Summary of densities of states near the Fermi level across crystals of space group Pm that contain germanium

For 8 crystals of space group Pm that contain germanium, the table lists densities of states near the Fermi level. These are calculated values, obtained with PBE in VASP. Bear in mind that the structures were relaxed with a different method, PBEsol, before these runs. I worked out the mean atomic mass from each formula, so it isn't a product of the calculations.

| crystal | DOS within 0.2 eV of the Fermi level (states/eV per atom) | mean atomic mass (u) |
|---|---|---|
| HfTi3Si3Ge | 0.357 | 60 |
| CoPdSiGe | 0.320 | 67 |
| PdPt3Si3Ge | 0.237 | 106 |
| Ti3NbSi3Ge | 0.584 | 49 |
| ZrTi3Si3Ge | 0.364 | 49 |
| CoNi2RuGe4 | 0.403 | 71 |
| NbV3Si3Ge | 0.560 | 50 |
| CoNi2PdGe4 | 0.326 | 72 |

On the whole, crystals with a higher mean atomic mass have a lower density of states near the Fermi level, though not without exceptions. The trend breaks down for CoNi2RuGe4 and HfTi3Si3Ge. Although CoNi2RuGe4 has the higher mean atomic mass of the two (71 u and 60 u), its density of states near the Fermi level is higher than that of HfTi3Si3Ge (0.403 states/eV per atom and 0.357 states/eV per atom). Split the table into the 3 crystals that contain palladium and the rest, and the mean density of states near the Fermi level is 0.294 states/eV per atom in the first group and 0.454 states/eV per atom in the second.